## Computed values for point defects in crystals that contain germanium: distance to the site's neighbours and change in volume per atom

The following table gathers 10 point defects in crystals that contain germanium. For each of them, the distance to the site's neighbours and change in volume per atom were obtained by calculation with PET-MAD-S 1.6 in UPET.

| crystal | crystal structure | defect | mean distance to neighbours (Å) | change in volume (%) |
|---|---|---|---|---|
| Si2GeC | Cm | 25% As | 2.37 | 0.29 |
| MgGeP2 | I-42d | In-doped, cell of 40 atoms | 2.52 | 1.33 |
| SiGe5Sn2 | P3m1 | 25% In | 2.60 | -0.29 |
| Ni8Si3Ge | Pm | 6.25% Au | 2.65 | 3.68 |
| Cr3Ge | Pm-3n | 16.7% V | 2.67 | 2.54 |
| Mo5Ge3 | I4/mcm | 8.33% In | 2.74 | 1.82 |
| Si3GeSn4 | R3m | 6.25% In, +1% biaxial strain in the (0001) plane | 2.74 | 0.21 |
| SiGe4Sn3 | P3m1 | 25% Sb | 2.75 | 7.95 |
| TiTaSi2Ge2 | C2 | 8.33% In | 2.82 | 1.98 |
| Mo3Ge | Pm-3n | W-doped, cell of 32 atoms | 2.87 | 0.03 |

The largest change in volume per atom in the table belongs to SiGe4Sn3 with 25% Sb (7.95 %), the smallest to SiGe5Sn2 with 25% In (-0.29 %). One looks in vain here for a clear link between the change in volume per atom and the distance to the site's neighbours.